Here we compare 7 films that contain tantalum by their work function and density of states near the Fermi level. Every value comes from a PBEsol calculation in CP2K 2026.2. We take the structures as relaxed with r2SCAN and do not relax them again.

| crystal | crystal structure | film | work function (eV) | DOS within 0.2 eV of the Fermi level (states/eV per atom) |
|---|---|---|---|---|
| Ta5NbC3N3(010) | Amm2 | 9.1 Å | 4.5 | 0.428 |
| Ta2WMo2(010) | Fmmm | 9.1 Å | 4.9 | 0.732 |
| TaGe2(0001) | P6_222 | 9.0 Å | 4.4 | 0.777 |
| Ta2C(10-10) | CdI2 type | 10.7 Å | 3.7 | 0.689 |
| Ta2N(11-20) | P-31m | 7.9 Å | 4.0 | 0.548 |
| Ta2WMoSi8(010) | Cmm2 | 8.0 Å | 4.4 | 0.482 |
| TaSi2C3(11-20) | P3m1 | 7.0 Å | 4.3 | 0.355 |

Between TaSi2C3(11-20), at 0.355 states/eV per atom, and TaGe2(0001), at 0.777 states/eV per atom, lie the densities of states near the Fermi level of all the other crystals. The work function and the density of states near the Fermi level show no clear relation in this table. On average, the density of states near the Fermi level comes to 0.491 states/eV per atom for the 3 crystals that contain carbon and to 0.635 states/eV per atom for the rest.